### Results for crystals of space group P3m1 that contain selenium: Debye temperature, lattice parameter a and lattice thermal conductivity at 300 K

Here you will find 7 crystals of space group P3m1 that contain selenium together with their Debye temperature, lattice parameter a and lattice thermal conductivity at 300 K. Every value comes from a PBEsol calculation run in VASP 6.6.1.

```
crystal   elastic Debye temperature (K)   a (Å)  lattice thermal conductivity at 300 K (W/(m K))
Mg2SeS                           280.96  4.1209                                             14.2
MgZn3Se4                         258.71  4.0296                                             11.0
MgCdSeS                          225.68  4.1622                                              9.2
Cd2SeS                           195.92  4.2154                                              7.8
InCuSe2                          206.83  4.0681                                              5.0
MgCd2Se3                         195.73  4.2756                                              4.9
Cd2HgSe3                         165.98  4.3228                                              2.3
```

The Debye temperature spans from 165.98 K for Cd2HgSe3 up to 280.96 K for Mg2SeS. As a rule of thumb for this set, the higher the lattice thermal conductivity at 300 K, the higher the Debye temperature, with some exceptions. One exception is Cd2SeS. Its lattice thermal conductivity at 300 K is higher than that of InCuSe2 (7.8 W/(m K) against 5.0 W/(m K)), yet its Debye temperature is lower (195.92 K against 206.83 K). Of the crystals in the table, 4 contain cadmium. Their mean Debye temperature is 195.83 K, while the rest average 248.83 K.